# Sheets that contain tantalum: calculated work function and mean nearest-neighbour distance

The following table reports calculated values of the work function and mean nearest-neighbour distance for 13 sheets that contain tantalum, obtained at the PBEsol level in Quantum ESPRESSO 7.5.

| crystal | work function (eV) | mean nearest-neighbour distance (Å) |
|---|---|---|
| TaWSe2S2 | 5.606 | 2.46 |
| HfTaTe2S2 | 4.662 | 2.59 |
| TaWMo2Se8 | 5.434 | 2.53 |
| TaMoSe2S2 | 5.645 | 2.45 |
| Ta2Te3S | 5.029 | 2.60 |
| Ta2WMoS8 | 5.925 | 2.41 |
| TaW2MoSe8 | 5.396 | 2.53 |
| TaSnSeS3 | 5.349 | 2.48 |
| TaWTe4 | 4.916 | 2.74 |
| Ta3Te4S2 | 4.485 | 2.59 |
| TiTaTe2S2 | 4.691 | 2.54 |
| TaWSe4 | 5.380 | 2.54 |
| ZrTaTe2S2 | 4.731 | 2.59 |

On the whole, the work function and the mean nearest-neighbour distance move in opposite directions: where the work function is larger, the mean nearest-neighbour distance is usually smaller. One pair that goes against it is Ta2Te3S and TiTaTe2S2. Although Ta2Te3S has the larger work function, 5.029 eV compared with 4.691 eV, its mean nearest-neighbour distance of 2.60 Å is larger than the 2.54 Å of TiTaTe2S2.

The comparison of TaWTe4 with HfTaTe2S2 also breaks the pattern: with 4.916 eV against 4.662 eV, TaWTe4 has the larger work function of the two, while its mean nearest-neighbour distance (2.74 Å) is larger than that of HfTaTe2S2 (2.59 Å). Of the crystals in the table, TaWTe4 has the largest mean nearest-neighbour distance, at 2.74 Å, while Ta2WMoS8 has the smallest, at 2.41 Å.